Crystals of space group F-43m: mean nearest-neighbour distance and effective electron mass from calculation

The table below lists the mean nearest-neighbour distance and effective electron mass of 17 crystals of space group F-43m, all calculated with SCAN in VASP 6.6.1.

```
crystal     mean nearest-neighbour distance (Å)  electron mass (mₑ)
CaMgCo4S8                                 2.319               0.515
BaSrZrHfO6                                2.238               0.501
BaSrHfSnO6                                2.222               0.362
BaSrHfTiO6                                2.157               0.673
BaSrHfGeO6                                2.113               0.434
LaTiAlPbO6                                2.068               1.510
LaTiAlSnO6                                2.064               1.508
GeSn5N8                                   2.056               0.114
LaTiAlGeO6                                2.044               0.430
ZnGa4CdO8                                 2.000               0.241
ZrSi4GeN8                                 1.895               0.289
Mg4SiPbO8                                 1.886               0.275
Mg4SiSnO8                                 1.865               0.361
Mg4HfSiO8                                 1.860               0.394
SnSiO4                                    1.655               0.507
TiSiO4                                    1.646               3.836
CsKB6H6                                   1.496               0.853
```

GeSn5N8 has the smallest effective electron mass in the set, 0.114 mₑ, while that of TiSiO4 is the largest, at 3.836 mₑ. As far as this table goes, effective electron mass and mean nearest-neighbour distance appear unrelated. With effective electron masses of 0.515 mₑ and 0.507 mₑ, CaMgCo4S8 and SnSiO4 are almost level in effective electron mass, but not in mean nearest-neighbour distance, where they reach 2.319 Å and 1.655 Å. Replacing one element, step by step, by the one below it in the same group raises the effective electron mass throughout: LaTiAlGeO6 0.430 mₑ, LaTiAlSnO6 1.508 mₑ, LaTiAlPbO6 1.510 mₑ. A mean effective electron mass of 1.591 mₑ for the 5 crystals that contain titanium stands against 0.404 mₑ for all the others.